Crystals that contain lead, calculated shear modulus, Debye temperature, density of states near the Fermi level and longitudinal speed of sound

Using SIESTA 5.4.2 with LDA, we computed the shear modulus, Debye temperature, density of states near the Fermi level and longitudinal speed of sound of 6 crystals that contain lead. The table gives the values.

```
crystal	structure	shear modulus (GPa)	elastic Debye temperature (K)	DOS within 0.2 eV of the Fermi level (states/eV per atom)	longitudinal speed of sound (km/s)
Ge3Pb	P-4m2	29	232.36	0.1	3.77
Li2CuPb	F-43m	33	277.12	0.2	3.70
Li2InPb	Heusler	21	209.97	0.3	3.12
GeSnPb2	P-4m2	17	156.44	0.2	2.96
PtPb2	fluorite	16	124.32	0.5	2.86
PtPb2	P-3m1	15	122.15	0.4	2.46
```

The density of states near the Fermi level ranged from 0.1 states/eV per atom for Ge3Pb to 0.5 states/eV per atom for PtPb2 (fluorite). On the whole, the density of states near the Fermi level tended to be lower where the longitudinal speed of sound was higher. The trend did not hold for Li2InPb and GeSnPb2: Li2InPb had the higher longitudinal speed of sound (3.12 km/s, against 2.96 km/s for GeSnPb2), but its density of states near the Fermi level, 0.3 states/eV per atom, was higher than that of GeSnPb2, 0.2 states/eV per atom.